**Poisson's ratio, elastic constant C11 and transverse speed of sound of selected crystals that contain barium**

Below, 9 crystals that contain barium with their Poisson's ratio, elastic constant C11 and transverse speed of sound, each value calculated at the rigid-ion Morse level in LAMMPS.

\begin{tabular}{lrrr}
\hline
crystal & Poisson's ratio & C11 (GPa) & transverse speed of sound (km/s) \\
\hline
BaSnO3 (cubic perovskite) & 0.251 & 267 & 3.58 \\
Ba3ZrSn2O9 (P-3m1) & 0.254 & 286 & 3.72 \\
BaSnO3 (R-3) & 0.309 & 180 & 2.66 \\
Ba2Zr2Ti3O12 (R-3) & 0.322 & 238 & 3.26 \\
Ba2ZrO4 (I4/mmm) & 0.288 & 264 & 3.03 \\
Ba4ZrSn3O12 (Im-3m) & 0.252 & 289 & 3.70 \\
BaSr2TiSn2O9 (P-3m1) & 0.260 & 286 & 3.81 \\
BaSr2Zr3O9 (P-3m1) & 0.264 & 309 & 4.27 \\
BaZrO3 (cubic perovskite) & 0.258 & 376 & 4.10 \\
\hline
\end{tabular}

Sorting by transverse speed of sound roughly sorts by elastic constant C11 as well, with a higher transverse speed of sound usually meaning a higher elastic constant C11. BaSr2TiSn2O9 and Ba4ZrSn3O12 do not fit the tendency. The transverse speed of sound of BaSr2TiSn2O9 is higher (3.81 km/s against 3.70 km/s), while its elastic constant C11 is lower (286 GPa against 289 GPa). The highest elastic constant C11 in the table belongs to BaZrO3 (376 GPa), the lowest to BaSnO3 (R-3) (180 GPa).